For 12 crystals of space group Pmm2, we calculated the effective electron mass, maximum zone-centre phonon frequency without LO shift and effective hole mass with PBEsol in the unnamed plane-wave code, and the results are gathered in the table below. Unlike the other columns, the mean atomic mass needs no calculation of the crystal. The formula fixes it.

```
crystal	electron mass (mₑ)	mean atomic mass (u)	max. phonon at Γ, no LO shift (cm⁻¹)	hole mass (mₑ)
SrCaAsI	0.27	82.38	240	0.8
MgZn5Se6	0.11	68.75	301	0.3
ZnCdSeS	0.10	72.21	269	0.2
Sr3ZrSn2O9	0.28	49.03	780	1.7
Ta2NbSbO10	0.58	52.61	861	1.9
Mg3HgTe3S	0.15	86.05	338	0.3
Al6Sb3AsP2	0.26	55.34	404	0.2
MgZn5S6	0.18	45.30	371	0.4
ZrHfTi2O8	0.71	41.12	685	1.8
TaPb2BiO6	0.54	90.03	817	1.4
MgCdSeS	0.16	61.94	332	0.4
Al2GaInSb4	0.12	90.69	315	0.1
```

Crystals with a higher maximum zone-centre phonon frequency without LO shift mostly have a larger effective electron mass as well, although this is a tendency rather than a strict rule. An exception appears with Mg3HgTe3S and SrCaAsI. The effective electron mass of Mg3HgTe3S is smaller (0.15 mₑ, against 0.27 mₑ for SrCaAsI), even though Mg3HgTe3S has the higher maximum zone-centre phonon frequency without LO shift (338 cm⁻¹, against 240 cm⁻¹). If we separate out the 4 crystals that contain oxygen, their maximum zone-centre phonon frequency without LO shift averages 786 cm⁻¹. For the rest, the average is 321 cm⁻¹.